Table of interlayer binding energy, mean nearest-neighbour distance and layer spacing for sheets that contain selenium

The table lists the interlayer binding energy, mean nearest-neighbour distance and layer spacing of 8 sheets that contain selenium, calculated with LDA in CP2K 2026.2.

<table>
<tr><th>crystal</th><th>form</th><th>binding energy of the two layers (J/m²)</th><th>mean nearest-neighbour distance (Å)</th><th>layer spacing (Å)</th></tr>
<tr><td>GeSb2Se4</td><td>parallel, Se over Se</td><td>0.13</td><td>2.7471</td><td>13.690</td></tr>
<tr><td>ScGe2SbSe5</td><td>turned 180°, Se over a deeper Se</td><td>0.19</td><td>2.7086</td><td>15.776</td></tr>
<tr><td>Sc2GeTe2Se2</td><td>turned 180°, Se over Se</td><td>0.17</td><td>2.6801</td><td>13.630</td></tr>
<tr><td>InSe</td><td>turned 180°, Se over In</td><td>0.16</td><td>2.6256</td><td>8.310</td></tr>
<tr><td>MoTeSe</td><td>turned 180°, Te over Mo</td><td>0.26</td><td>2.5835</td><td>6.658</td></tr>
<tr><td>TiTeSe</td><td>parallel, Se over Ti</td><td>0.21</td><td>2.5817</td><td>6.516</td></tr>
<tr><td>MoSe2</td><td>turned 180°, Se over a hollow</td><td>0.19</td><td>2.5099</td><td>6.502</td></tr>
<tr><td>Ga2SeS</td><td>parallel, Se over Ga</td><td>0.15</td><td>2.3773</td><td>7.752</td></tr>
</table>

Crystals with a larger layer spacing mostly have a larger mean nearest-neighbour distance as well. One exception is Ga2SeS against TiTeSe: Ga2SeS has the larger layer spacing (7.752 Å against 6.516 Å), yet its mean nearest-neighbour distance is smaller (2.3773 Å against 2.5817 Å). The mean nearest-neighbour distance ranges from 2.3773 Å for Ga2SeS to 2.7471 Å for GeSb2Se4.